## Calculated maximum atomic spin moment and gap between filled and empty levels of point defects in crystals that contain magnesium

The table lists the maximum atomic spin moment and gap between filled and empty levels of 14 point defects in crystals that contain magnesium, calculated with HSE06 in VASP. These calculations were performed on structures previously relaxed with r2SCAN.

| crystal | crystal structure | defect | max. spin moment of an atom (μB) | gap between filled and empty levels (eV) |
|---|---|---|---|---|
| MgZn3O4 | Pmc2_1 | 6.25% N | 0.55 | 1.8 |
| MgCN2 | R-3m | close pair of Ge dopants, cell of 64 atoms | 0.55 | 1.6 |
| MgGeP2 | I-42d | 10% Ag | 0.14 | 0.2 |
| Mg2SiO4 | P-3m1 | B-doped, cell of 42 atoms | 0.29 | 1.5 |
| MgO | rock salt | Cu-doped, cell of 32 atoms | 0.71 | 1.4 |
| MgSiO3 | Cmcm | B-doped, cell of 60 atoms | 0.58 | 1.6 |
| MgZn5Te3S3 | P3m1 | Zn-on-Te antisite (site 3 of 3), cell of 36 atoms | 0.23 | 0.0 |
| Mg3Zn2CdO6 | P31m | Cu-doped, cell of 36 atoms | 0.79 | 2.7 |
| MgCr4CoO8 | F-43m | 12.5% N | 2.90 | 1.3 |
| MgZnAl2Ga2O8 | Imm2 | Mg-on-Ga antisite, cell of 28 atoms | 0.21 | 0.0 |
| MgTiO3 | – | Mg-on-Ti antisite, sheet, cell of 30 atoms | 0.31 | 0.2 |
| Mg2SeS | R3m | Sb-doped, cell of 28 atoms | 0.33 | 1.3 |
| MgTi2O5 | Cmcm | Cu-doped, cell of 48 atoms | 0.77 | 3.7 |
| Mg3BN3 | P4/mmm | B vacancy, cell of 55 atoms | 0.34 | 0.0 |

Crystals with a larger gap between filled and empty levels generally had a larger maximum atomic spin moment, although the trend was not strict. Compared with MgCr4CoO8 with 12.5% N, MgZn3O4 with 6.25% N had a larger gap between filled and empty levels (1.8 eV against 1.3 eV) but a smaller maximum atomic spin moment (0.55 μB against 2.90 μB), contrary to the trend. The 9 crystals that contain oxygen had a mean gap between filled and empty levels of 1.6 eV, compared with 0.6 eV for the remainder.